The table lists shear modulus and Debye temperature for 13 crystals that contain oxygen. I calculated all values with CHGNet 0.3.0 in the chgnet package.

| crystal | structure | shear modulus (GPa) | elastic Debye temperature (K) |
|---|---|---|---|
| ZrGeO4 | Pmn2_1 | 76.99 | 553.6 |
| WSiO4 | P-42_1m | 78.75 | 499.3 |
| TaV3O8 | C2/m | 57.85 | 475.3 |
| ZrHfGeO6 | P3m1 | 66.70 | 452.0 |
| TaNbV2O8 | P-1 | 52.44 | 437.5 |
| Mn3SeO6 | R-3 | 39.56 | 423.5 |
| MnIn2FeO6 | P-6m2 | 49.35 | 419.0 |
| VSn3O8 | Immm | 48.76 | 411.4 |
| PbSbNO2 | P4/mmm | 59.89 | 358.9 |
| ZnO | wurtzite | 32.71 | 355.6 |
| Mn2InBiO6 | R3 | 31.46 | 305.5 |
| LaScRuBiO6 | R3 | 28.30 | 278.2 |
| TiRu2PbO6 | R3 | 23.02 | 256.4 |

The shear modulus is highest for WSiO4, with 78.75 GPa, and lowest for TiRu2PbO6, with 23.02 GPa. Crystals with a higher Debye temperature mostly have a higher shear modulus too. Mn3SeO6 and PbSbNO2 go against this. Mn3SeO6 has the higher Debye temperature (423.5 K against 358.9 K), yet its shear modulus is lower: 39.56 GPa against 59.89 GPa.